Set: 14 point defects in crystals that contain gold. Quantities: density of states near the Fermi level, distance to the site's neighbours and change in volume per atom. Source: PBEsol calculations in VASP 6.6.1.

```
crystal     crystal structure                      defect  DOS within 0.4 eV of the Fermi level (states/eV per atom)  mean distance to neighbours (Å)  change in volume (%)
Au                        fcc                     3.7% Co                                                       0.39                           2.8304                  -1.2
Al2Au            antifluorite  Zn-doped, cell of 24 atoms                                                       0.27                           2.5892                  -0.6
InAg9AuSn                  Pm  Li-doped, cell of 24 atoms                                                       0.29                           2.8886                  -0.6
Cu3Ag3Au2                P4mm  Pt-doped, cell of 32 atoms                                                       0.26                           2.7021                  -0.6
Ag3Au              Cu3Au type  Zn-doped, cell of 32 atoms                                                       0.27                           2.8407                  -0.4
ZnAuP3                   C2/m                      25% Al                                                       0.27                           2.6341                  -0.2
CaCdAu2               Heusler  Zn-doped, cell of 32 atoms                                                       0.37                           2.9939                   0.0
AuSn4                    Ccce                      25% Ag                                                       0.41                           2.8806                   0.2
CuAuSn2                  P3m1                    5.56% Pb                                                       0.32                           2.8415                   0.5
CuAu3              Cu3Au type  Pt-doped, cell of 32 atoms                                                       0.31                           2.8480                   0.7
CuAg4AuSn4                 Pm                    12.5% Pb                                                       0.33                           2.9916                   1.0
LiAu3              Cu3Au type                      25% Pd                                                       0.28                           2.8421                   1.1
BeAu                    P2_13                    6.25% In                                                       0.13                           2.6966                   1.3
SrAu5                  P6/mmm                      25% Cs                                                       0.34                           3.5440                   1.5
```

Top of the range in distance to the site's neighbours: SrAu5 with 25% Cs, 3.5440 Å. Bottom: Zn-doped Al2Au, 2.5892 Å. A higher density of states near the Fermi level usually goes with a larger distance to the site's neighbours in this table. Au with 3.7% Co goes against this. Its density of states near the Fermi level is higher than that of Li-doped InAg9AuSn (0.39 states/eV per atom against 0.29 states/eV per atom). Yet its distance to the site's neighbours is smaller (2.8304 Å against 2.8886 Å). One more exception concerns AuSn4 with 25% Ag and SrAu5 with 25% Cs. The density of states near the Fermi level is 0.41 states/eV per atom for AuSn4 with 25% Ag and 0.34 states/eV per atom for SrAu5 with 25% Cs, so it is higher for AuSn4 with 25% Ag. The distance to the site's neighbours is 2.8806 Å for AuSn4 with 25% Ag and 3.5440 Å for SrAu5 with 25% Cs. So AuSn4 with 25% Ag has the smaller distance to the site's neighbours here as well.